### Calculated defect formation energy, maximum shift of a host atom and maximum gap near the Fermi level of point defects in crystals that contain arsenic

The table below lists the defect formation energy, maximum shift of a host atom and maximum gap near the Fermi level of 13 point defects in crystals that contain arsenic, all of which were calculated with PBEsol in VASP.

```
crystal,crystal structure,defect,defect formation energy (eV),max. shift of a host atom (Å),max. gap near the Fermi level (eV)
AlB2Sb2As,P3m1,"As interstitial, cell of 25 atoms",3.18,1.6,0.3
Mg3Pb2As2O2,I4/mmm,"Mg interstitial, cell of 37 atoms",1.69,1.2,0.4
Al4AsP3,R3m,"As interstitial, cell of 49 atoms",3.28,0.9,0.2
AlAs,zinc blende,"O interstitial, cell of 33 atoms",-1.66,0.7,1.2
ScAsO4,I4_1/amd,"H interstitial, cell of 37 atoms",0.99,0.6,1.9
Ga2AsP,P3m1,"Ga vacancy (site 5 of 6), cell of 35 atoms",4.16,0.2,0.7
MgSiAs2,I-42d,"Si-on-Mg antisite, cell of 32 atoms",2.47,0.2,0.2
Al2AsP,R3m,"P-on-Al antisite (next to 3 As and 1 P), cell of 28 atoms",2.68,0.1,1.0
Al4GaAs2P3,R3m,"P-on-As antisite (next to 1 Al and 3 Ga), cell of 30 atoms",-0.23,0.1,1.1
Al5As2P3,R3m,"P-on-As antisite (site 2 of 2), cell of 30 atoms",-0.31,0.1,1.2
Al2Ga2AsP3,Pm,"Al-on-Ga antisite (site 4 of 4), cell of 32 atoms",-0.27,0.0,1.2
AlGaInAs3,Pm,"Al-on-Ga antisite (site 1 of 2), cell of 24 atoms",-0.26,0.0,0.5
Al2Ga4As3P3,Pm,"Ga-on-Al antisite (site 2 of 2), cell of 24 atoms",0.31,0.0,1.1
```

Crystals with a higher defect formation energy tend to have a smaller maximum gap near the Fermi level, although the trend is not strict. Not all crystals follow the trend, as the Ga vacancy in Ga2AsP and the Si-on-Mg antisite in MgSiAs2 show. The defect formation energy is higher for the Ga vacancy in Ga2AsP (4.16 eV versus 2.47 eV), but the maximum gap near the Fermi level of the Ga vacancy in Ga2AsP, 0.7 eV, is larger than that of the Si-on-Mg antisite in MgSiAs2, 0.2 eV.